I have now computed density and mean nearest-neighbour distance for 16 crystals of space group P4/mmm with PBE+D3(BJ), running CP2K 2026.2, and the results are collected in the following table. The column of mean atomic mass is derived from the formula of each crystal rather than calculated.

| crystal | mean atomic mass (u) | density (g/cm³) | mean nearest-neighbour distance (Å) |
|---|---|---|---|
| SrSnPb2 | 155 | 8.4 | 3.4992 |
| Cs2AgSbI6 | 126 | 4.8 | 3.2071 |
| Cs2TlBiBr6 | 116 | 4.5 | 3.1624 |
| Lu2SeS | 115 | 9.4 | 2.7260 |
| Ag2BrCl | 83 | 6.2 | 2.8084 |
| InCu6Sn | 77 | 9.1 | 2.7003 |
| CsKF2 | 53 | 3.6 | 2.8933 |
| NaAgCl2 | 50 | 3.9 | 2.7809 |
| BaSrF4 | 50 | 4.5 | 2.5937 |
| CuGePF | 47 | 5.3 | 2.2246 |
| Cu2ClF | 45 | 5.4 | 2.2608 |
| AlCu | 45 | 5.8 | 2.5680 |
| Na2BrCl | 40 | 2.8 | 2.8884 |
| Al2AsN | 36 | 4.4 | 2.3624 |
| Li2AgN | 34 | 3.7 | 1.9578 |
| NaLiCl2 | 25 | 2.2 | 2.6725 |

I see a general tendency for a higher mean atomic mass to go with a larger mean nearest-neighbour distance. I note an exception in CuGePF compared with NaLiCl2: its mean atomic mass is higher (47 u versus 25 u), while its mean nearest-neighbour distance is smaller (2.2246 Å versus 2.6725 Å). SrSnPb2 comes out with the largest mean nearest-neighbour distance in the table, 3.4992 Å, while the smallest mean nearest-neighbour distance, 1.9578 Å, belongs to Li2AgN. I should add that these calculations say nothing about whether every one of these crystals can be made. Some exist only on paper.